**Computed surface energy, maximum atomic spin moment and work function across films with (11-20) faces**

This table holds calculated surface energy, maximum atomic spin moment and work function for 6 films with (11-20) faces. The method was LDA, and the program was Quantum ESPRESSO.

```
crystal,crystal structure,film,surface energy (J/m²),max. spin moment of an atom (μB),work function (eV)
CoIrRu(11-20),P3m1,3.9 Å,3.3,1.4,4.9
NiPt(11-20),R-3m,8.0 Å,2.6,0.9,5.4
Co2Pd(11-20),CdI2 type,5.1 Å,2.5,1.9,4.9
CrCuSe2(11-20),R3m,5.5 Å,0.7,2.8,5.1
CdNiO2(11-20),P3m1,6.5 Å,0.7,1.4,5.0
MnTe(11-20),NiAs type,4.0 Å,0.6,2.5,4.4
```

Top of the range in surface energy: CoIrRu(11-20), 3.3 J/m². Bottom: MnTe(11-20), 0.6 J/m². In most cases, where the maximum atomic spin moment is larger, the surface energy is lower. Compare Co2Pd(11-20) and CdNiO2(11-20). Co2Pd(11-20) has the larger maximum atomic spin moment, 1.9 μB against 1.4 μB. Its surface energy, 2.5 J/m², is still higher than the 0.7 J/m² of CdNiO2(11-20).